# Crystals of four elements compared by longitudinal speed of sound and Debye temperature

Below you will find 10 crystals of four elements, each with its longitudinal speed of sound and Debye temperature. These numbers were calculated, not measured: the method is PBEsol, and the program is VASP.

| crystal | structure | longitudinal speed of sound (km/s) | elastic Debye temperature (K) |
|---|---|---|---|
| YSc2InN4 | Cm | 7.6 | 637.34 |
| Li2Ga2TeO3 | C2 | 4.2 | 239.72 |
| Al3SbAsP | C222_1 | 5.7 | 367.50 |
| NaGa2AgSe4 | I-4 | 3.6 | 180.59 |
| Al2GaInSb4 | P-42m | 4.2 | 246.94 |
| K2Na2HCl3 | I4/mmm | 4.4 | 281.15 |
| NaLi5Br2Cl4 | C2/m | 4.6 | 333.74 |
| YAlGaN3 | P2_1 | 7.2 | 522.94 |
| ScAlGa2N4 | P2/m | 8.4 | 751.20 |
| CaMg2CdSe4 | Cm | 3.8 | 172.19 |

- There is a tendency here: a higher Debye temperature usually goes along with a higher longitudinal speed of sound.
- NaGa2AgSe4 and CaMg2CdSe4 go against this. With 180.59 K, NaGa2AgSe4 has the higher Debye temperature (for CaMg2CdSe4 it is 172.19 K), but the longitudinal speed of sound of NaGa2AgSe4, 3.6 km/s, is lower than that of CaMg2CdSe4, 3.8 km/s.
- The longitudinal speed of sound runs from 3.6 km/s for NaGa2AgSe4 up to 8.4 km/s for ScAlGa2N4.